Crystals that contain selenium: minimum optical phonon frequency, maximum zone-centre phonon frequency without LO shift and band gap

Below are 8 crystals that contain selenium. For each, the minimum optical phonon frequency, maximum zone-centre phonon frequency without LO shift and band gap are given. The values come from PBE calculations in GPAW.

```
crystal,min. optical phonon at Γ (cm⁻¹),"max. phonon at Γ, no LO shift (cm⁻¹)",band gap (eV)
NaBiTeSe (R3m),67,147.1,1.1
Sc2BeP2Se (P-6m2),50,899.6,0.5
MnCdSe2 (P3m1),40,203.8,0.1
KNbSe2 (P6_3/mmc),38,297.6,0.7
InCuSe2 (P3m1),35,211.2,0.0
ZnHgTeSe (Pmm2),32,171.4,0.0
CdHgSeS (Pmm2),30,233.5,0.0
Hg4TeSeS2 (P3m1),17,248.0,0.0
```

The mean band gap is 0.0 eV for the 3 crystals that contain mercury, and 0.5 eV for the rest. The band gap and the minimum optical phonon frequency tend to rise together. A larger band gap usually comes with a higher minimum optical phonon frequency. Compare KNbSe2 and Sc2BeP2Se. The band gap of KNbSe2 is larger: 0.7 eV against 0.5 eV. But its minimum optical phonon frequency is lower: 38 cm⁻¹ against 50 cm⁻¹.